The table lists 8 crystals of space group R-3m with their volume per atom, elastic constant C12, elastic constant C13 and elastic constant C11. All values were calculated with SevenNet-0 in SevenNet 0.13.0.

```
crystal     volume per atom (Å³)  C12 (GPa)  C13 (GPa)  C11 (GPa)
ZnPbTe2                     29.4         51      33.27         50
Pb7Se3S4                    28.4         28      37.55         73
Na2Hf3Cl8                   23.2         40      20.78         80
PtGeF6                      17.4          8      29.47         16
BaCaF4                      17.4         56      45.40         80
Hf5Al2C3                    16.1         93     113.46        226
TiCo2RuSi4                  12.5        157     141.82        300
Sc6InN7                     11.7        118     101.56        312
```

A larger volume per atom tends to go with a lower elastic constant C11. The rule does not hold for every pair. Against the trend, the elastic constant C11 of Pb7Se3S4 is higher than that of PtGeF6, at 73 GPa against 16 GPa. This holds although the volume per atom of Pb7Se3S4 is larger, at 28.4 Å³ against 17.4 Å³. The largest volume per atom in the table belongs to ZnPbTe2, at 29.4 Å³. The smallest belongs to Sc6InN7, at 11.7 Å³.